This table gives formation energy and maximum atomic spin moment for 15 crystals of space group Cmcm. None of these values are measured. They come from PBE+U calculations carried out in VASP.

```
crystal       formation energy (eV/atom)  max. spin moment of an atom (μB)
SrCa2V2O7                          −3.00                               1.0
KVZnF7                             −2.92                               1.0
NiMoO3F2                           −2.13                               1.8
La3MnNiO8                          −2.79                               2.0
La3Co2O7                           −2.90                               2.4
V2FeO5                             −2.25                               3.7
FeReO3F2                           −2.17                               3.7
Mn2BiSbO6                          −1.80                               4.6
VMnNiO4                            −1.82                               4.6
MnSn2O5                            −2.05                               4.6
ZrMnTlF7                           −3.40                               4.7
EuGa4Co                            −0.37                               6.7
Eu2Zn2Al7Rh3                       −0.59                               6.7
EuGa10Os2                          −0.22                               6.7
Eu3GaCo3                           −0.02                               6.8
```

The 4 crystals that contain europium have a mean maximum atomic spin moment of 6.7 μB, compared with 3.1 μB for the others. The formation energy and the maximum atomic spin moment tend to go together in this table: a higher formation energy usually comes with a larger maximum atomic spin moment. Compare NiMoO3F2 with ZrMnTlF7. Although NiMoO3F2 has the higher formation energy (−2.13 eV/atom versus −3.40 eV/atom), its maximum atomic spin moment of 1.8 μB is smaller than the 4.7 μB of ZrMnTlF7.